## Computed densities of states near the Fermi level for crystals of space group Cmcm

These are calculated values, not measured ones: densities of states near the Fermi level for 14 crystals of space group Cmcm, computed with WC using FLEUR MaX-R8.1. All geometries come from an earlier relaxation with PBEsol. The mean atomic mass is given by the composition, so it does not come out of the calculations.

| crystal | DOS within 0.2 eV of the Fermi level (states/eV per atom) | mean atomic mass (u) |
|---|---|---|
| NiB | 0.284 | 34.8 |
| MgAg2 | 0.324 | 80.0 |
| ZnCu2 | 0.260 | 64.2 |
| TiCrB3 | 0.479 | 26.5 |
| HfSi2 | 0.221 | 78.2 |
| SrHg | 0.940 | 144.1 |
| ZrSi | 0.275 | 59.7 |
| LaPt | 0.726 | 167.0 |
| AgHgS | 0.384 | 113.5 |
| TiWB3 | 0.373 | 52.8 |
| AlCoRu | 0.932 | 62.3 |
| ZrPt | 0.432 | 143.2 |
| TiMoB3 | 0.399 | 35.2 |
| V3GeN | 0.766 | 47.9 |

The mean atomic mass does not follow the density of states near the Fermi level in any clear way across these crystals. Replacing one element by the next one down its group decreases the density of states near the Fermi level at each step: TiCrB3 0.479 states/eV per atom, TiMoB3 0.399 states/eV per atom, TiWB3 0.373 states/eV per atom.